Band gap and density of crystals of two elements

We calculated band gap and density for 8 crystals of two elements. The method was HSE06, and the program was VASP.

| crystal | structure | band gap (eV) | density (g/cm³) |
|---|---|---|---|
| BeO | wurtzite | 9.6 | 3.043 |
| Ga2S3 | Cc | 3.0 | 3.541 |
| Ag3P | ReO3 type | 2.0 | 5.283 |
| Y2O3 | P-3m1 | 5.8 | 5.584 |
| YO | rock salt | 0.0 | 6.406 |
| CoSi | P2_13 | 0.0 | 6.975 |
| Ga2Ru | Fddd | 0.6 | 9.527 |
| PtMo3 | Pm-3n | 0.0 | 13.137 |

- The mean band gap is 5.1 eV among the 3 crystals that contain oxygen. It is 1.1 eV among the others.
- On the whole, the density drops as the band gap rises.
- The tendency does not hold for Ga2Ru and YO. Ga2Ru has a larger band gap (0.6 eV vs. 0.0 eV). Its density is nonetheless higher (9.527 g/cm³ vs. 6.406 g/cm³).